For 14 films with (100) faces, the table gives the ionisation energy, electron affinity and band gap as calculated with HSE06 in VASP 6.6.1. Before these calculations, the structures had been relaxed with another method, r2SCAN.

```
crystal          crystal structure             film  ionisation energy (eV)  electron affinity (eV)  band gap (eV)
YSc4N5(100)                   I4/m            3.6 Å                    4.06                   2.164          1.895
Ga2InSb3(100)                I-4m2            8.9 Å                    4.87                   3.736          1.137
GaIn2Sb3(100)                 Imm2            9.0 Å                    4.93                   3.617          1.309
Sn4PbTe4Se(100)             I4/mmm            4.4 Å                    4.99                   3.469          1.518
In3SbAs2(100)                I-4m2            8.8 Å                    5.06                   3.799          1.258
Al2Ga3Sb5(100)                Imm2            8.7 Å                    5.08                   3.767          1.317
Si2Ge3Sn(100)               Pmn2_1  6.1 Å, H-capped                    5.09                   2.943          2.150
In3As2P(100)                 I-4m2            6.4 Å                    5.37                   4.290          1.083
ScIn2N3(100)                Cmc2_1           16.0 Å                    6.11                   3.896          2.210
Sr2ZrTiO6(100)                I4/m            5.6 Å                    6.42                   1.360          5.057
Ag2HgGeSe4(100)              I-42m           11.8 Å                    6.49                   5.012          1.482
GaInS3(100)                   C2/m            8.0 Å                    7.51                   4.881          2.624
Sc2O3(100)                    C2/m           16.9 Å                    7.55                   2.018          5.529
TiO2(100)                   rutile           11.5 Å                    8.62                   4.987          3.629
```

At the top of the range of band gap is Sc2O3(100) with 5.529 eV. At the bottom is In3As2P(100) with 1.083 eV. In most cases, a crystal with a larger band gap also has a higher ionisation energy. Against this tendency, YSc4N5(100) has a larger band gap than In3As2P(100) (1.895 eV against 1.083 eV) and still a lower ionisation energy (4.06 eV against 5.37 eV). The 3 crystals that contain oxygen have a mean band gap of 4.738 eV. For the others, the mean is 1.635 eV.